Calculated maximum atomic spin moment and maximum gap near the Fermi level of point defects in crystals that contain bromine

For each of 7 point defects in crystals that contain bromine, we calculated the maximum atomic spin moment and maximum gap near the Fermi level with PBE+D3(BJ), using VASP, and the results are collected in the table below.

| crystal | crystal structure | defect | max. spin moment of an atom (μB) | max. gap near the Fermi level (eV) |
|---|---|---|---|---|
| BiBr3 | P-31m | 8.33% Te | 0.44 | 1.2 |
| BeBr2 | Ibam | Se-doped, cell of 30 atoms | 0.49 | 4.0 |
| TiBr4 | C2/c | 12.5% S | 0.28 | 0.5 |
| Bi4I3Br | Cm | Si-doped, cell of 24 atoms | 0.16 | 0.2 |
| Ir2Br3Cl3 | Pm | S-doped, cell of 32 atoms | 0.31 | 0.6 |
| MgBr2 | CdI2 type | Se-doped, −0.5% biaxial strain in the (0001) plane, cell of 27 atoms | 0.45 | 3.4 |
| AuBr | P4_2/ncm | Cd-doped, cell of 32 atoms | 0.19 | 0.7 |

- A larger maximum gap near the Fermi level and a larger maximum atomic spin moment tend to go together in these crystals, even if not every crystal fits the pattern.
- Not every pair follows this pattern. Compare Cd-doped AuBr and TiBr4 with 12.5% S: Cd-doped AuBr has the larger maximum gap near the Fermi level, 0.7 eV to 0.5 eV, and still its maximum atomic spin moment, 0.19 μB, is smaller than the 0.28 μB of TiBr4 with 12.5% S.
- Se-doped BeBr2 stands out with the largest maximum gap near the Fermi level in the table (4.0 eV), while the smallest maximum gap near the Fermi level belongs to Si-doped Bi4I3Br (0.2 eV).